The table lists 14 crystals that contain aluminium. For each one it gives the minimum direct gap and Debye temperature. All values were calculated with WC in SIESTA 5.4.2.

| crystal | structure | minimum direct gap (eV) | elastic Debye temperature (K) |
|---|---|---|---|
| InAlSb2 | I-42d | 0.58 | 234.3 |
| ZnAlSbSe | R3m | 0.20 | 264.1 |
| GaAlSb2 | P3m1 | 0.15 | 264.4 |
| AlSb | wurtzite | 1.02 | 281.3 |
| AlInAs2 | I-42d | 0.81 | 296.5 |
| AlIn3P4 | P-43m | 1.23 | 328.0 |
| Al3InP4 | P-43m | 1.63 | 437.6 |
| Al2AsP | R3m | 2.17 | 441.7 |
| GaAlP2 | P-4m2 | 1.59 | 469.4 |
| AlP | zinc blende | 3.30 | 534.1 |
| TaNbAl2O8 | Cm | 3.75 | 561.9 |
| NbAlO4 | P2/c | 3.27 | 664.1 |
| AlF3 | ReO3 type | 8.29 | 762.5 |
| ScAlO3 | R-3 | 4.58 | 774.6 |

ScAlO3 has the highest Debye temperature in the table, at 774.6 K. InAlSb2 has the lowest, at 234.3 K. Crystals with a larger minimum direct gap mostly have a higher Debye temperature as well. The rule is not strict, though. Not every crystal fits. InAlSb2 has a larger minimum direct gap than GaAlSb2, 0.58 eV against 0.15 eV. Yet its Debye temperature is lower, 234.3 K against 264.4 K. On average, the Debye temperature is 666.9 K for the 3 crystals that contain oxygen, and 392.2 K for the others.